## Calculated effective hole mass, bulk modulus and Debye temperature of crystals of space group Amm2

For 6 crystals of space group Amm2 we ran PBE calculations in Quantum ESPRESSO 7.5. The table shows the resulting effective hole mass, bulk modulus and Debye temperature. Calculations of this kind do not tell us whether all of these crystals can actually be made. Some of them exist only on paper.

<table>
<tr><th>crystal</th><th>hole mass (mₑ)</th><th>bulk modulus (GPa)</th><th>elastic Debye temperature (K)</th></tr>
<tr><td>Al4As3P</td><td>0.25</td><td>71</td><td>413.56</td></tr>
<tr><td>Al4AsP3</td><td>0.30</td><td>78</td><td>490.66</td></tr>
<tr><td>MgZn2CdO4</td><td>0.54</td><td>105</td><td>343.70</td></tr>
<tr><td>K4Ag2SbAs</td><td>1.47</td><td>18</td><td>164.72</td></tr>
<tr><td>K4Ag2AsP</td><td>1.71</td><td>21</td><td>189.35</td></tr>
<tr><td>Li2TaNbO6</td><td>3.27</td><td>69</td><td>298.77</td></tr>
</table>

Crystals with a higher bulk modulus tend to have a higher Debye temperature as well, though not in every case. The tendency does not hold for MgZn2CdO4 and Al4As3P. The bulk modulus of MgZn2CdO4 is 105 GPa and that of Al4As3P is 71 GPa, but the Debye temperature of MgZn2CdO4 (343.70 K) is lower than that of Al4As3P (413.56 K). The highest Debye temperature in the table belongs to Al4AsP3 (490.66 K). The lowest Debye temperature belongs to K4Ag2SbAs (164.72 K).